**Films with (110) faces that contain nitrogen: calculated surface energy, mean nearest-neighbour distance and density of states near the Fermi level**

The table lists 16 films with (110) faces that contain nitrogen with their surface energy, mean nearest-neighbour distance and density of states near the Fermi level, calculated with PBEsol in the unnamed plane-wave code.

| crystal | crystal structure | film | surface energy (J/m²) | mean nearest-neighbour distance (Å) | DOS within 0.2 eV of the Fermi level (states/eV per atom) |
|---|---|---|---|---|---|
| TiMoN(110) | I4_1md | 4.4 Å | 3.0 | 1.949 | 1.02 |
| Ti2N(110) | rutile | 6.9 Å | 2.7 | 2.019 | 0.91 |
| V3GeN(110) | Cmcm | 5.7 Å | 2.5 | 1.999 | 0.85 |
| SrCu2N2(110) | P2/m | 5.0 Å | 0.2 | 1.977 | 0.77 |
| Ta2Nb3CN4(110) | I4/mmm | 6.6 Å | 1.7 | 2.112 | 0.59 |
| WMoN2(110) | Pmm2 | 5.0 Å | 2.1 | 2.064 | 0.54 |
| NbVN2(110) | Cmc2_1 | 11.8 Å | 3.3 | 2.072 | 0.51 |
| Zr2AsN(110) | P4/mmm | 10.1 Å | -0.1 | 2.292 | 0.47 |
| Nb5CN4(110) | I4/m | 9.9 Å | 1.8 | 2.083 | 0.44 |
| ZrTi2N2O(110) | I4mm | 10.9 Å | 1.2 | 2.091 | 0.42 |
| TiN(110) | rock salt | 13.4 Å | 3.0 | 2.050 | 0.42 |
| ZrTi2N3(110) | I4/mmm | 6.5 Å | 1.4 | 2.065 | 0.39 |
| Hf4TiN5(110) | I4/mmm | 6.7 Å | 1.6 | 2.147 | 0.36 |
| Y4TaN5(110) | I4 | 21.1 Å | 1.9 | 2.214 | 0.31 |
| Zr2CN(110) | P4/mmm | 13.8 Å | 1.7 | 2.255 | 0.26 |
| InN(110) | rock salt | 11.5 Å | 1.7 | 2.268 | 0.17 |

The density of states near the Fermi level and the mean nearest-neighbour distance tend to move in opposite directions: a higher density of states near the Fermi level usually means a smaller mean nearest-neighbour distance. Ta2Nb3CN4(110) and TiN(110) go against this tendency: Ta2Nb3CN4(110) has the higher density of states near the Fermi level (0.59 states/eV per atom against 0.42 states/eV per atom), yet its mean nearest-neighbour distance, 2.112 Å, is larger than that of TiN(110), 2.050 Å.